Films with (100) faces and their calculated surface energy and mean nearest-neighbour distance

Each row is one of 13 films with (100) faces, and the columns give the surface energy and mean nearest-neighbour distance. The numbers are calculated, using PET-OMat-S as implemented in UPET.

| crystal | crystal structure | film | surface energy (J/m²) | mean nearest-neighbour distance (Å) |
|---|---|---|---|---|
| TiVO4(100) | Pmn2_1 | 5.6 Å | 0.30 | 1.813 |
| MgIn3(100) | I4/mmm | 11.5 Å | 0.41 | 3.245 |
| Al2InSb3(100) | I-4m2 | 11.1 Å | 0.47 | 2.723 |
| Ga2AsP(100) | P-4m2 | 9.8 Å | 0.63 | 2.407 |
| SrScSi4(100) | I-4m2 | 4.2 Å | 0.64 | 2.537 |
| MgCuP(100) | Pnma | 6.5 Å | 0.80 | 2.415 |
| Sc3AlN4(100) | I4/mmm | 8.8 Å | 1.04 | 2.109 |
| TiO2(100) | Pbcn | 6.8 Å | 1.06 | 1.849 |
| GdNiSi(100) | P4/nmm | 10.1 Å | 1.11 | 2.487 |
| Ni2SiGe(100) | Pmn2_1 | 10.2 Å | 1.52 | 2.301 |
| CoNi3(100) | I4/mmm | 5.2 Å | 2.50 | 2.445 |
| RhRu5(100) | C2/m | 13.1 Å | 2.51 | 2.609 |
| Ta3B2(100) | P4/mbm | 6.2 Å | 3.05 | 2.122 |

Sorting by mean nearest-neighbour distance tells you little about the surface energy. The two don't follow each other in any obvious way in this set. Take MgCuP(100) and CoNi3(100), with mean nearest-neighbour distance values of 2.415 Å and 2.445 Å. Those are nearly the same, but the surface energy comes out as 0.80 J/m² for MgCuP(100) and 2.50 J/m² for CoNi3(100).